### Computed density and volume per atom of selected crystals of space group Cmmm

In the table, calculated values of the density and volume per atom are given for 6 crystals of space group Cmmm. The calculations were performed with the unnamed plane-wave code at the r2SCAN+rVV10 level. Unlike the other quantities, the mean atomic mass follows from the composition alone and was not obtained from the calculations.

```json
[
  {"crystal": "SiGeS4", "mean atomic mass (u)": 38.2, "density (g/cm³)": 3.4, "volume per atom (Å³)": 18.491},
  {"crystal": "AlGa2P3", "mean atomic mass (u)": 43.2, "density (g/cm³)": 3.8, "volume per atom (Å³)": 19.111},
  {"crystal": "MgHg2O3", "mean atomic mass (u)": 78.9, "density (g/cm³)": 8.3, "volume per atom (Å³)": 15.738},
  {"crystal": "Al2TlAs3", "mean atomic mass (u)": 80.5, "density (g/cm³)": 5.9, "volume per atom (Å³)": 22.624},
  {"crystal": "ZnCd2Te3", "mean atomic mass (u)": 112.2, "density (g/cm³)": 6.0, "volume per atom (Å³)": 31.073},
  {"crystal": "MgPb2Se3", "mean atomic mass (u)": 112.6, "density (g/cm³)": 5.9, "volume per atom (Å³)": 31.759}
]
```

A higher mean atomic mass is, in most cases, accompanied by a larger volume per atom. Not every pair fits. For MgHg2O3 the mean atomic mass is 78.9 u and the volume per atom is 15.738 Å³. For SiGeS4 they are 38.2 u and 18.491 Å³. The volume per atom of MgHg2O3 is smaller, although its mean atomic mass is higher. The extremes of the volume per atom are given by MgPb2Se3 with 31.759 Å³ at the upper end and by MgHg2O3 with 15.738 Å³ at the lower end.